The table lists 6 crystals of space group Pm-3 with their elastic constant C44, electron mean free path at 300 K, shear modulus and phonon-limited resistivity at 300 K. We calculate all values with PBEsol in the unnamed code.

| crystal | C44 (GPa) | electron mean free path at 300 K (nm) | shear modulus (GPa) | resistivity from phonons at 300 K (μΩ cm) |
|---|---|---|---|---|
| AgPtMo6 | 51.64 | 3 | 84 | 47.37 |
| Ta7Ir | 79.62 | 2 | 94 | 58.81 |
| CuPtMo6 | 82.58 | 4 | 112 | 36.42 |
| TaW7 | 83.74 | 8 | 125 | 21.76 |
| IrMo7 | 97.65 | 3 | 127 | 28.60 |
| IrW7 | 115.26 | 4 | 153 | 29.64 |

Rank the crystals by elastic constant C44. The ranking by shear modulus is exactly the same. The shear modulus of IrW7 is 153 GPa. This is the highest value here. The lowest value belongs to AgPtMo6, at 84 GPa.